We calculate the band gap, mean nearest-neighbour distance and density of 8 crystals that contain zinc with PBEsol in the unnamed code, and the table below gives the results. The mean atomic mass does not come from the calculations: it follows from the formula.

| crystal | mean atomic mass (u) | band gap (eV) | mean nearest-neighbour distance (Å) | density (g/cm³) |
|---|---|---|---|---|
| ZnAg (CsCl type) | 87 | 0.00 | 2.70 | 9.5 |
| Zn3Au (Fm-3m) | 98 | 0.00 | 2.67 | 11.1 |
| Zn2CuAg (P4/mmm) | 76 | 0.00 | 2.57 | 9.1 |
| MgZn7Si4 (P-43m) | 50 | 0.00 | 2.52 | 4.9 |
| ZnCdAs4 (F222) | 80 | 0.36 | 2.50 | 5.8 |
| Zn3CdS4 (P3m1) | 55 | 1.52 | 2.34 | 4.4 |
| ZnBeSe2 (Pmn2_1) | 58 | 2.32 | 2.27 | 5.0 |
| Sr2ZnH6 (I4/mmm) | 27 | 1.07 | 2.05 | 4.1 |

In most cases, a larger mean nearest-neighbour distance goes with a smaller band gap. The tendency does not hold for Zn3CdS4 and Sr2ZnH6. Although Zn3CdS4 has the larger mean nearest-neighbour distance of the two, 2.34 Å against 2.05 Å, its band gap of 1.52 eV is larger than the 1.07 eV of Sr2ZnH6. The mean nearest-neighbour distance is largest for ZnAg, at 2.70 Å, and smallest for Sr2ZnH6, at 2.05 Å.